A table of minimum direct gaps for crystals that contain oxygen

For 14 crystals that contain oxygen, we calculate the minimum direct gaps with PBEsol+SOC, running the calculations in GPAW, and collect the results in the table below. A prior relaxation with PBEsol fixes the crystal structures used here. We take the mean atomic mass straight from each formula rather than from the calculations.

| crystal | structure | minimum direct gap (eV) | mean atomic mass (u) |
|---|---|---|---|
| MgO | rock salt | 4.66 | 20.15 |
| LaLuO3 | P3m1 | 4.25 | 72.38 |
| ZrHfO4 | I-4m2 | 4.16 | 55.62 |
| ZrO2 | P4_2/nmc | 4.07 | 41.07 |
| ZrO2 | I4_1/amd | 4.07 | 41.07 |
| LiNbO3 | R3m | 3.60 | 29.57 |
| ZrO2 | rutile | 3.58 | 41.07 |
| LaGaO3 | cubic perovskite | 3.48 | 51.33 |
| NaNbO3 | R3m | 3.16 | 32.78 |
| KNbO3 | R3m | 2.93 | 36.00 |
| TiGeO4 | I-4m2 | 2.65 | 30.75 |
| BaTiO3 | R3m | 2.48 | 46.64 |
| ZnO | P6_3/mmc | 0.91 | 40.69 |
| CaZn2CdO4 | Amm2 | 0.78 | 43.41 |

The minimum direct gaps scatter without a clear trend when we order the crystals by mean atomic mass. In the series LiNbO3 3.60 eV, NaNbO3 3.16 eV, KNbO3 2.93 eV, only one element changes, moving down a group of the periodic table, and the minimum direct gap falls at every step.